Table of computed ionisation energy, electron affinity and band gap for sheets that contain sulfur

This table gives calculated values of the ionisation energy, electron affinity and band gap for 7 sheets that contain sulfur. The calculations used vdW-DF-C09 and were carried out in SIESTA 5.4.2. Prior to these calculations, the structures were relaxed with PBE+D3(BJ).

| crystal | form | ionisation energy (eV) | electron affinity (eV) | band gap (eV) |
|---|---|---|---|---|
| In2SeS | 2 layers | 5.8 | 4.528 | 1.25 |
| MnReS4 | single layer | 5.9 | 4.942 | 1.00 |
| Zr2Hf3S10 | single layer | 6.3 | 5.283 | 1.04 |
| Ga2SeS | 2 layers | 5.7 | 3.901 | 1.79 |
| Al2Cu2Bi2S3Cl8 | 2 layers | 6.4 | 5.049 | 1.35 |
| Mo2SeS3 | single layer | 5.9 | 4.221 | 1.72 |
| WMoS4 | 3 layers | 5.3 | 4.259 | 1.00 |

The table shows a tendency for the ionisation energy to increase along with the electron affinity, such that crystals with a larger electron affinity mostly have a higher ionisation energy. One deviation concerns In2SeS and Mo2SeS3. The electron affinity is larger for In2SeS, at 4.528 eV against 4.221 eV, but the ionisation energy of In2SeS, 5.8 eV, is lower than that of Mo2SeS3, 5.9 eV.